### Computed density of states near the Fermi level, change in volume per atom and distance to the site's neighbours for a set of point defects in crystals that contain aluminium

For 9 point defects in crystals that contain aluminium, the density of states near the Fermi level, change in volume per atom and distance to the site's neighbours were computed with r2SCAN+rVV10 using the unnamed plane-wave code, and the results are collected in the following table.

| crystal | crystal structure | defect | DOS within 0.4 eV of the Fermi level (states/eV per atom) | change in volume (%) | mean distance to neighbours (Å) |
|---|---|---|---|---|---|
| Ba10Al10InBi | Pmm2 | 10% Y | 0.470 | -1.9 | 3.919 |
| Ti2AlN | P6_3/mmc | Se-doped, cell of 32 atoms | 0.443 | 4.5 | 2.317 |
| Al3In | R-3m | Pb-doped, −1.5% biaxial strain in the (111) plane, cell of 36 atoms | 0.402 | 0.5 | 3.012 |
| Mg2AlIn | P2/m | Zn-doped, cell of 32 atoms | 0.369 | -0.3 | 3.096 |
| BaAl4 | I4/mmm | 3.12% Si | 0.259 | -0.4 | 2.648 |
| AlAs | NiAs type | Cd-doped, cell of 48 atoms | 0.235 | 1.2 | 2.747 |
| Al6Ni2CuPt | P3m1 | Si-doped, cell of 30 atoms | 0.196 | -0.7 | 2.395 |
| Al5GaAs3N3 | P3m1 | 20% Hg | 0.160 | 6.1 | 2.233 |
| Al2Ga4PN5 | P3m1 | Zn-doped, cell of 48 atoms | 0.035 | 0.1 | 2.044 |

When the crystals are compared in pairs, the one with the higher density of states near the Fermi level usually also has the larger distance to the site's neighbours. Compare Se-doped Ti2AlN and Cd-doped AlAs: the density of states near the Fermi level is higher for Se-doped Ti2AlN (0.443 states/eV per atom against 0.235 states/eV per atom), whereas the distance to the site's neighbours of Se-doped Ti2AlN is smaller (2.317 Å against 2.747 Å). This does not follow the tendency. The lowest density of states near the Fermi level was calculated for Zn-doped Al2Ga4PN5, 0.035 states/eV per atom, whereas Ba10Al10InBi with 10% Y reaches the highest density of states near the Fermi level in the set, 0.470 states/eV per atom.